Here are the effective hole mass, volume per atom and effective electron mass I calculated for 15 crystals of space group Ama2, using PBEsol as implemented in VASP. The mean atomic mass in the table is not a result of the calculations but follows directly from the formula.

| crystal | hole mass (mₑ) | volume per atom (Å³) | electron mass (mₑ) | mean atomic mass (u) |
|---|---|---|---|---|
| SiO2 | 4.10 | 15.51 | 0.556 | 20 |
| Mg2SiSnN4 | 1.13 | 12.23 | 0.204 | 31 |
| Mg2AlAgS4 | 0.66 | 21.67 | 0.229 | 39 |
| ZnCu2GeS4 | 0.27 | 18.49 | 0.108 | 49 |
| Zn2GaAgS4 | 0.34 | 20.19 | 0.133 | 55 |
| MgAg2GeS4 | 0.36 | 21.78 | 0.155 | 55 |
| Sr2SnS4 | 1.39 | 26.24 | 0.406 | 60 |
| Al2Ga2SbAs2P | 0.17 | 23.54 | 0.144 | 62 |
| Lu2ScTaO7 | 1.68 | 12.18 | 1.138 | 63 |
| Ga2HgS4 | 0.39 | 22.35 | 0.205 | 67 |
| MgZnSnSe4 | 0.37 | 26.43 | 0.152 | 75 |
| Al2CdTe2Se2 | 0.28 | 28.70 | 0.210 | 83 |
| ZnIn2Se4 | 0.25 | 26.56 | 0.094 | 87 |
| Zn2AlCuTe4 | 0.20 | 27.47 | 0.120 | 91 |
| ZnCdSiTe4 | 0.27 | 31.37 | 0.671 | 102 |

The volume per atom ranges from 12.18 Å³ for Lu2ScTaO7 up to 31.37 Å³ for ZnCdSiTe4. The volume per atom follows the mean atomic mass fairly well, in the sense that crystals whose mean atomic mass is higher mostly have a larger volume per atom too. Not every pair fits, though. Lu2ScTaO7 has a mean atomic mass of 63 u and Mg2AlAgS4 one of 39 u, so Lu2ScTaO7 is the one with the higher mean atomic mass, and still its volume per atom of 12.18 Å³ is smaller than the 21.67 Å³ of Mg2AlAgS4.